**Calculated electron affinity and band gap for films that contain aluminium**

Each row below is one of 10 films that contain aluminium, with its electron affinity and band gap as calculated by SIESTA using PBEsol+D3. The structures used here were relaxed beforehand with PBE.

| crystal | crystal structure | film | electron affinity (eV) | band gap (eV) |
|---|---|---|---|---|
| AlAs(110) | zinc blende | 6.1 Å | 5.023 | 0.3 |
| AlGa2AsP2(11-20) | P3m1 | 5.9 Å | 4.915 | 0.4 |
| InAlN2(11-20) | P3m1 | 10.0 Å | 4.224 | 1.0 |
| AlSb(110) | zinc blende | 11.0 Å | 4.197 | 0.5 |
| Al2O3(001) | C2/m | 22.0 Å | 3.953 | 2.7 |
| AlIn2P3(11-20) | P3m1 | 8.2 Å | 3.947 | 1.4 |
| AlGa2SbAs2(010) | Cm | 8.4 Å | 3.897 | 1.0 |
| GaAlSb2(11-20) | R3m | 8.8 Å | 3.884 | 0.7 |
| Al2InSb3(11-20) | P3m1 | 4.5 Å | 3.557 | 1.4 |
| LaAlO3(100) | I4/mcm | 5.4 Å | 1.938 | 3.7 |

Among the crystals in the table, LaAlO3(100) has the largest band gap at 3.7 eV, and AlAs(110) has the smallest at 0.3 eV. The band gap mostly runs against the electron affinity: when the electron affinity is larger, the band gap is usually smaller. One exception is Al2O3(001). Its electron affinity is larger than that of GaAlSb2(11-20) (3.953 eV against 3.884 eV), yet its band gap is larger (2.7 eV against 0.7 eV). If you split the table, the 3 crystals that contain arsenic come to a mean band gap of 0.6 eV, compared with 1.6 eV for the rest. Al2O3(001) and AlGa2SbAs2(010) have nearly the same electron affinity (3.953 eV and 3.897 eV), but their band gaps clearly differ: 2.7 eV against 1.0 eV.